Crystals of space group C2: band gaps

This entry collects the band gaps of 10 crystals of space group C2. The values are results of r2SCAN calculations performed with VASP. The crystal structures had previously been relaxed with PBEsol, and these calculations were made on the relaxed structures. The mean atomic mass is not a result of the calculations. It follows directly from the chemical formula.

| crystal | mean atomic mass (u) | band gap (eV) |
|---|---|---|
| ZrTaSi2Ge2 | 78.93 | 0.000 |
| KCrBi2O7 | 56.46 | 0.000 |
| ZrRuSi2Ge2 | 65.62 | 0.000 |
| In5Sb2AsN2 | 92.06 | 0.000 |
| Al2In2SbAs3 | 78.77 | 0.983 |
| Al2Ga2SbAsP2 | 56.51 | 1.280 |
| AgAsO2 | 53.70 | 2.564 |
| Y2NbSbO8 | 43.37 | 3.175 |
| Zr2SnO6 | 44.13 | 4.347 |
| YScSi2O7 | 27.46 | 5.367 |

The 5 crystals that contain oxygen have a mean band gap of 3.091 eV, while the remaining crystals have a mean of 0.453 eV. Crystals with a higher mean atomic mass tend, on the whole, to have a smaller band gap. Compare Al2In2SbAs3 and KCrBi2O7: the mean atomic mass is higher for Al2In2SbAs3 (78.77 u against 56.46 u), whereas the band gap of Al2In2SbAs3 is larger (0.983 eV against 0.000 eV). This does not follow the tendency.